# Table of surface energy and mean nearest-neighbour distance: films that contain tellurium

For 7 films that contain tellurium, the surface energy and mean nearest-neighbour distance given here were computed at the bond-order level using LAMMPS 22 Jul 2025.

| crystal | crystal structure | film | surface energy (J/m²) | mean nearest-neighbour distance (Å) |
|---|---|---|---|---|
| CdTe(110) | zinc blende | 6.9 Å | 0.57 | 2.7967 |
| ZnCd2Te3(010) | Imm2 | 20.2 Å | 0.59 | 2.6827 |
| Cd3Te2Se(010) | Imm2 | 13.5 Å | 0.59 | 2.6827 |
| ZnCd4Te5(100) | Imm2 | 9.2 Å | 0.60 | 2.7232 |
| Cd2TeSe(100) | Pmn2_1 | 8.9 Å | 0.64 | 2.6520 |
| ZnCdTe2(010) | Cm | 11.1 Å | 0.65 | 2.6559 |
| ZnTe(110) | zinc blende | 17.3 Å | 0.74 | 2.6051 |

There is a general tendency for the mean nearest-neighbour distance to decrease as the surface energy increases, with some departures from it. ZnCd4Te5(100) and ZnCd2Te3(010) run counter to this tendency. ZnCd4Te5(100) has the higher surface energy of the two, 0.60 J/m² against 0.59 J/m², but a larger mean nearest-neighbour distance, 2.7232 Å against 2.6827 Å. The largest mean nearest-neighbour distance in the table belongs to CdTe(110) (2.7967 Å), and the smallest to ZnTe(110) (2.6051 Å).